The Young's modulus, mean nearest-neighbour distance and Debye temperature of 14 crystals that contain arsenic are given below. Each value is a calculated result. The calculations used PET-MAD-S 1.6 in UPET 0.3.1.

```
crystal	Young's modulus (GPa)	mean nearest-neighbour distance (Å)	elastic Debye temperature (K)
Cs3Bi2AsF18 (P-3)	17	2.0659	150
Ga4As3F3 (C2)	64	2.0753	280
GaIn2Sb2As (P3m1)	64	2.6566	224
AlIn5As5P (Pm)	72	2.5641	256
AlIn5SbAs3N2 (P1)	81	2.2906	270
Ba4Cu4SbAsP2 (Imm2)	81	2.7666	266
Al3GaSb2As2 (Pmm2)	84	2.5330	309
Ga2In3As2P3 (Cm)	90	2.4522	304
Zn2Ge2SbAsP2 (P1)	99	2.4000	331
Al8As5P3 (Cm)	106	2.4072	427
Ga7AsP6 (Cm)	119	2.3641	402
Al2GaAsN2 (Cm)	201	2.0066	577
TaNb3As3P (P1)	230	2.5778	416
B5As2P3 (C2)	326	1.9847	844
```

B5As2P3 has the highest Debye temperature in the table, at 844 K. Cs3Bi2AsF18 has the lowest, at 150 K. Crystals with a higher Debye temperature mostly have a higher Young's modulus as well. This is a tendency, not a strict rule. Compare Ga4As3F3 with Ba4Cu4SbAsP2. The Debye temperature is higher for Ga4As3F3, at 280 K against 266 K. The Young's modulus of Ga4As3F3, 64 GPa, is nevertheless lower than that of Ba4Cu4SbAsP2, 81 GPa.